## Calculation of density of states near the Fermi level and work function for films with (110) faces

The table lists the density of states near the Fermi level and work function of 10 films with (110) faces, as calculated with PBEsol in GPAW. Relaxation of the crystal structures was carried out earlier with LDA.

\begin{tabular}{lrrrr}
\hline
crystal & crystal structure & film & DOS within 0.2 eV of the Fermi level (states/eV per atom) & work function (eV) \\
\hline
Cu(110) & fcc & 7.5 Å & 0.32 & 4.60 \\
ScSb(110) & rock salt & 10.2 Å & 0.37 & 4.26 \\
HfC(110) & rock salt & 4.9 Å & 0.48 & 3.65 \\
NbAlRu2(110) & Heusler & 8.6 Å & 0.56 & 4.57 \\
AlCo(110) & CsCl type & 9.9 Å & 0.56 & 4.96 \\
WAs(110) & I4\_1md & 5.9 Å & 0.62 & 4.55 \\
InIrBi(110) & half-Heusler & 4.6 Å & 0.63 & 4.24 \\
CoNiSiSn(110) & P4mm & 9.1 Å & 0.69 & 4.60 \\
TiRu(110) & CsCl type & 6.4 Å & 0.72 & 4.68 \\
SrMgScCd(110) & – & 8 Å, Sr at the surface & 1.21 & 3.18 \\
\hline
\end{tabular}

No clear relation between the density of states near the Fermi level and the work function is seen in this table. For SrMgScCd(110) a density of states near the Fermi level of 1.21 states/eV per atom was obtained, the highest in the set, and for Cu(110) one of 0.32 states/eV per atom, the lowest.